For 8 point defects in crystals that contain magnesium, the maximum shift of a host atom, outward shift of the neighbours and defect formation energy given below were obtained from PET-MAD-S 1.6 calculations performed with UPET.

```
crystal      crystal structure                                                                      defect  max. shift of a host atom (Å)  mean outward shift of neighbours (Å)  defect formation energy (eV)
LiMg2Pt                   R-3m  Mg-on-Li antisite, +2% biaxial strain in the (111) plane, cell of 32 atoms                            0.1                                  0.07                         0.295
Mg4AlSb                   R-3m                                 Mg vacancy (10-fold site), cell of 23 atoms                            0.1                                 −0.03                         1.302
Mg5ZnCdSe7                Imm2                                  Se vacancy (site 2 of 7), cell of 27 atoms                            1.1                                 −0.25                         3.495
MgAl2                     Cmmm                                  Al vacancy (site 3 of 3), cell of 35 atoms                            0.3                                 −0.04                         0.654
MgZrCu2C2               P4/mmm                                                Cu vacancy, cell of 23 atoms                            0.1                                  0.01                         1.963
MgSn2Pb2Se5               Imm2                                  Sn vacancy (site 2 of 2), cell of 29 atoms                            0.3                                  0.10                         0.611
BaLaMg4                  F-43m                                                La vacancy, cell of 23 atoms                            0.2                                  0.05                         1.277
MgHgTeSe                   R3m                                                Se vacancy, cell of 27 atoms                            1.9                                 −0.12                         2.622
```

As a rule, though not without exceptions, crystals whose outward shift of the neighbours is larger have a lower defect formation energy. Not all crystals follow this pattern. The outward shift of the neighbours is larger for the Cu vacancy in MgZrCu2C2 (0.01 Å) than for the Al vacancy in MgAl2 (−0.04 Å), whereas the defect formation energy of the Cu vacancy in MgZrCu2C2 (1.963 eV) is higher than that of the Al vacancy in MgAl2 (0.654 eV). The highest defect formation energy in the table is that of the Se vacancy in Mg5ZnCdSe7, at 3.495 eV, whereas the Mg-on-Li antisite in LiMg2Pt, at 0.295 eV, has the lowest. Those 3 crystals that contain selenium show a mean defect formation energy of 2.243 eV, whereas the others show 1.098 eV.

All defects are neutral, and their energies refer to the exchange of atoms with the pure elements.